## Computed effective hole mass and minimum direct gap for crystals that contain calcium

All values in the table were calculated with PBEsol+D3(BJ) in GPAW 26.7.0 and give the effective hole mass and minimum direct gap of 6 crystals that contain calcium. The structures had been relaxed with PBEsol before these calculations.

```
crystal    structure  hole mass (mₑ)  minimum direct gap (eV)
BaCaH4        Pmn2_1           1.067                     2.88
CaBeSeS         P3m1           1.108                     1.59
CaMg2BiAs       P3m1           0.155                     0.47
SrCaH4        Pmn2_1           2.376                     3.55
Ca2PI           R-3m           0.644                     1.76
CaH2            Pnma           1.642                     3.55
```

As a tendency, a larger effective hole mass is found together with a larger minimum direct gap. BaCaH4 runs against this tendency: its minimum direct gap is larger than that of CaBeSeS (2.88 eV vs. 1.59 eV), but its effective hole mass is smaller (1.067 mₑ vs. 1.108 mₑ). The mean minimum direct gap is 3.33 eV for the 3 crystals that contain hydrogen and 1.27 eV for the others.